**Results for crystals that contain nitrogen: effective hole mass, effective electron mass and band gap**

The table lists 13 crystals that contain nitrogen with their effective hole mass, effective electron mass and band gap. All values were calculated with WC in SIESTA 5.4.2. A prior relaxation with r2SCAN provided the crystal structures.

| crystal | hole mass (mₑ) | electron mass (mₑ) | band gap (eV) |
|---|---|---|---|
| Ga3InN4 (Cm) | 0.33 | 0.12 | 1.0 |
| YGa3N4 (Cm) | 1.73 | 0.16 | 1.3 |
| ScInN2 (P3m1) | 0.53 | 0.20 | 1.0 |
| Ga3AlN4 (Cm) | 0.48 | 0.20 | 2.5 |
| YSc2InN4 (Pmm2) | 0.38 | 0.25 | 0.7 |
| Y2AlGa3N6 (Cm) | 1.29 | 0.28 | 1.7 |
| Y3Sc2InN6 (P3m1) | 0.43 | 0.30 | 0.4 |
| Si4GeSnN8 (Pm) | 1.27 | 0.45 | 2.9 |
| Sr3Si6N2O12 (P-3) | 2.06 | 0.46 | 4.7 |
| BaSr2Si6N2O12 (P-3) | 2.07 | 0.46 | 4.8 |
| Ba2SrSi6N2O12 (P3) | 1.96 | 0.46 | 4.8 |
| Si5GeN8 (Cc) | 1.38 | 0.69 | 4.3 |
| HfSi4GeN8 (Pm) | 1.19 | 0.82 | 2.8 |

The effective electron mass reaches its maximum for HfSi4GeN8 and its minimum for Ga3InN4. The two values are 0.82 mₑ and 0.12 mₑ. A trend is visible. Crystals with a larger band gap mostly show a larger effective electron mass. YGa3N4 is an exception. Its band gap is larger than that of Y3Sc2InN6 (1.3 eV against 0.4 eV). Yet its effective electron mass, 0.16 mₑ, is smaller than that of Y3Sc2InN6, 0.30 mₑ.